### Calculated formation energy, mean nearest-neighbour distance and density for crystals that contain zirconium

The table lists formation energy, mean nearest-neighbour distance and density for 9 crystals that contain zirconium, calculated with SevenNet-l3i5 in SevenNet. The mean atomic mass column comes from the formula, not from the calculations.

| crystal | structure | formation energy (eV/atom) | mean nearest-neighbour distance (Å) | density (g/cm³) | mean atomic mass (u) |
|---|---|---|---|---|---|
| Ba2Zr2Se5S | Amm2 | −1.64 | 2.8269 | 5.103 | 88.40 |
| CsRbZrCl6 | F-43m | −2.01 | 2.7756 | 2.889 | 58.03 |
| Zr4C3N | R-3m | −1.12 | 2.3262 | 6.631 | 51.87 |
| Zr2NO | R-3m | −2.09 | 2.2764 | 7.154 | 53.11 |
| Zr3SnPb2O9 | P4/mmm | −2.34 | 2.2737 | 7.076 | 63.38 |
| BaSrZrHfO6 | F-43m | −3.29 | 2.2642 | 6.622 | 59.07 |
| ZrHf2O6 | Immm | −3.40 | 2.2004 | 9.076 | 60.47 |
| Ca2ZrHfO6 | I4/m | −3.26 | 2.1587 | 5.523 | 44.59 |
| ZrGeO4 | R-3m | −2.10 | 2.1136 | 6.025 | 37.98 |

- Ba2Zr2Se5S has the largest mean nearest-neighbour distance at 2.8269 Å. ZrGeO4 has the smallest mean nearest-neighbour distance at 2.1136 Å.
- Crystals with a higher formation energy mostly have a larger mean nearest-neighbour distance, with some exceptions.
- One exception: the formation energy of ZrGeO4 is higher than that of BaSrZrHfO6, −2.10 eV/atom against −3.29 eV/atom, yet its mean nearest-neighbour distance, 2.1136 Å, is smaller than 2.2642 Å.

These calculations do not show whether all of these crystals can be made. Some exist only on paper.